Computed values of the distance to the site's neighbours and change in volume per atom are given for 15 iodine-doped crystals. We used r2SCAN within the unnamed code.

| crystal | crystal structure | defect | mean distance to neighbours (Å) | change in volume (%) |
|---|---|---|---|---|
| Cd8Se3S5 | P3m1 | I-doped, cell of 48 atoms | 3.03 | 2.381 |
| SnS2 | Fd-3m | I-doped, cell of 48 atoms | 3.02 | 1.353 |
| Mg2GaCuSe4 | I-42m | I-doped, cell of 40 atoms | 2.85 | 2.420 |
| NbPbS2 | P6_3/mmc | I-doped, cell of 32 atoms | 2.79 | 2.267 |
| AlCd2AgTe4 | Pmm2 | I-doped, cell of 32 atoms | 3.13 | 1.559 |
| SnPb4Te2Se3 | Cm | I-doped, cell of 30 atoms | 3.42 | 0.644 |
| Cu2ZnSnSe4 | I-4 | I-doped, cell of 40 atoms | 2.80 | 2.237 |
| Pb3SeS2 | I4/mmm | I-doped, cell of 30 atoms | 3.28 | 2.234 |
| CdSe | rock salt | I-doped, cell of 32 atoms | 3.03 | 2.130 |
| Ga2CuAgTe2Se2 | C2 | I-doped, cell of 40 atoms | 2.85 | 1.296 |
| La4Se3S | Pm-3m | I-doped, cell of 32 atoms | 3.27 | 1.831 |
| Pt3Te4 | R-3m | I-doped, cell of 28 atoms | 2.81 | 1.019 |
| Zn5CdTe6 | Cm | I-doped, cell of 24 atoms | 2.89 | 2.408 |
| Mo3Te4 | R-3 | I-doped, cell of 28 atoms | 2.79 | 0.228 |
| Pb4TeS3 | Amm2 | I-doped, cell of 32 atoms | 3.32 | 1.849 |

- The change in volume per atom reaches its maximum of 2.420 % for I-doped Mg2GaCuSe4. Its minimum, 0.228 %, belongs to I-doped Mo3Te4.
- In this set, the change in volume per atom does not follow the distance to the site's neighbours in any clear way.
- The distance to the site's neighbours barely separates I-doped Cu2ZnSnSe4 (2.80 Å) from I-doped Mo3Te4 (2.79 Å). The change in volume per atom does, with 2.237 % against 0.228 %.